### Aluminium-doped crystals and their calculated change in volume per atom, density of states near the Fermi level and distance to the site's neighbours

For 14 aluminium-doped crystals, the table gives the change in volume per atom, density of states near the Fermi level and distance to the site's neighbours as obtained from HSE06 calculations carried out with the unnamed plane-wave code.

| crystal | crystal structure | defect | change in volume (%) | DOS within 0.4 eV of the Fermi level (states/eV per atom) | mean distance to neighbours (Å) |
|---|---|---|---|---|---|
| Sb | R-3m | Al-doped, cell of 32 atoms | −0.98 | 0.2 | 3.03 |
| Nb4Sn3 | I4/mmm | Al-doped, cell of 35 atoms | −0.78 | 0.4 | 3.13 |
| Nb | bcc | Al-doped, cell of 32 atoms | −0.62 | 1.1 | 2.85 |
| GeSn2Te4 | P-1 | Al-doped, cell of 35 atoms | −0.53 | 0.3 | 2.88 |
| W | bcc | Al-doped, cell of 32 atoms | −0.29 | 0.3 | 2.76 |
| MnPt3 | Cu3Au type | Al-doped, cell of 32 atoms | −0.25 | 0.5 | 2.74 |
| Si4GeC2 | R3m | Al-doped, cell of 42 atoms | −0.12 | 0.1 | 2.32 |
| Nb2GaC | P6_3/mmc | Al-doped, cell of 32 atoms | 0.01 | 0.3 | 2.98 |
| Rh | fcc | Al-doped, cell of 27 atoms | 0.07 | 0.9 | 2.64 |
| Hf5Ge3 | P6_3/mcm | Al-doped, cell of 32 atoms | 0.39 | 0.4 | 2.92 |
| Hf3Si2 | P4/mbm | Al-doped, cell of 30 atoms | 0.56 | 0.5 | 2.78 |
| WB2 | P6_3/mmc | Al-doped, cell of 48 atoms | 2.54 | 0.2 | 1.91 |
| ZrB2 | P6/mmm | Al-doped, cell of 24 atoms | 4.64 | 0.1 | 2.01 |
| VB2 | P6/mmm | Al-doped, cell of 24 atoms | 5.59 | 0.3 | 1.93 |

Of the crystals listed, Al-doped VB2 has the largest change in volume per atom, 5.59 %, and Al-doped Sb the smallest, −0.98 %. There is a general tendency in the table for the change in volume per atom to be smaller when the distance to the site's neighbours is larger. The trend does not hold for Al-doped Hf5Ge3 and Al-doped W. With 2.92 Å, Al-doped Hf5Ge3 has the larger distance to the site's neighbours (against 2.76 Å for Al-doped W), but its change in volume per atom is larger: 0.39 % against −0.29 %.